The following table summarises the mean nearest-neighbour distance and formation energy of 20 crystals that contain germanium, each calculated with LDA as implemented in CP2K 2026.2.

| crystal | structure | mean nearest-neighbour distance (Å) | formation energy (eV/atom) |
|---|---|---|---|
| GeSnC4 | P3m1 | 1.80 | 1.20 |
| Si3GeC6 | R3m | 1.72 | 0.68 |
| Ge4Sn3C | P-43m | 2.27 | 0.44 |
| Si5GeSn3C9 | P31m | 1.91 | 0.31 |
| Si2Ge3Sn2C | Cmm2 | 2.21 | 0.28 |
| Ge3As4 | P31c | 2.44 | 0.14 |
| Ge15Sn | P3m1 | 2.43 | 0.03 |
| Si5Ge11 | Pm | 2.37 | 0.02 |
| CdGeAs2 | Aem2 | 2.44 | -0.03 |
| Ge2Sb4Te5S3 | Pm | 2.75 | -0.14 |
| Ge4TeSe3 | R3m | 2.65 | -0.16 |
| Ge2Pb3Te5 | R-3m | 3.05 | -0.23 |
| Ti4GeC2 | R3m | 2.19 | -0.30 |
| GeS | rock salt | 2.65 | -0.35 |
| ScGe2SbTe5 | P3m1 | 2.89 | -0.41 |
| Si3GeC2N8 | Pm | 1.59 | -0.60 |
| CdGe2I6 | P-3m1 | 2.97 | -0.77 |
| Zr2Si2GeSnN8 | Pm | 1.83 | -1.05 |
| ZnGeO3 | R-3 | 1.88 | -1.87 |
| Mg2TiGeO6 | R3 | 1.88 | -2.80 |

The formation energy is highest for GeSnC4 (1.20 eV/atom) and lowest for Mg2TiGeO6 (-2.80 eV/atom). The mean nearest-neighbour distance does not follow the formation energy in any obvious way here. For the 7 crystals that contain carbon, the mean formation energy comes to 0.29 eV/atom. The other crystals give a mean of -0.59 eV/atom.